Formation energy, volume per atom and density for a set of crystals that contain scandium

For this report I calculated the formation energy, volume per atom and density of 16 crystals that contain scandium, using PBE+D3(BJ) in VASP, and the results are gathered in the table below. It should be said that the mean atomic mass is taken from the formula and is not an output of the calculations. Whether each of these crystals can be made is not something this type of calculation can show, and some of them exist only on paper.

| crystal | formation energy (eV/atom) | volume per atom (Å³) | density (g/cm³) | mean atomic mass (u) |
|---|---|---|---|---|
| ScBP2 (P-3m1) | −0.55 | 13.8 | 3.53 | 29.4 |
| ScAlB10N12 (Imm2) | −1.03 | 9.5 | 2.54 | 14.5 |
| ScNbP2Cl2 (Pm) | −1.09 | 18.1 | 4.14 | 45.1 |
| ScAl2BN4 (Amm2) | −0.54 | 13.4 | 2.57 | 20.7 |
| ScPd5I2 (I4/mmm) | −0.62 | 20.0 | 8.63 | 103.9 |
| ScBiTe2S (R3m) | −0.88 | 27.5 | 6.55 | 108.2 |
| ScTaTe2O2 (P3m1) | −1.55 | 19.0 | 7.47 | 85.5 |
| Sc3InSe3S3 (R3m) | −1.50 | 22.5 | 4.30 | 58.3 |
| ScSbTe3 (P2/m) | −0.65 | 30.2 | 6.04 | 109.9 |
| ScSbSe3 (Pnma) | −0.96 | 23.2 | 5.77 | 80.7 |
| Sc2Bi2S3 (R-3m) | −0.73 | 24.3 | 5.91 | 86.3 |
| ScNbSe4 (P2/m) | −1.09 | 22.3 | 5.64 | 75.6 |
| Ba2ScAuCl8 (P4mm) | −1.88 | 27.1 | 4.08 | 66.7 |
| ScB7N8 (Cm) | −1.12 | 9.4 | 2.57 | 14.5 |
| ScNbPSe2 (R3m) | −1.13 | 19.8 | 5.49 | 65.4 |
| Sc2CO5 (Imm2) | −2.50 | 11.6 | 3.26 | 22.7 |

For these crystals, the mean atomic mass and the formation energy seem to vary independently of each other. ScTaTe2O2 (mean atomic mass 85.5 u) and Sc2Bi2S3 (mean atomic mass 86.3 u) are nearly identical in mean atomic mass but not in formation energy, which is −1.55 eV/atom and −0.73 eV/atom respectively.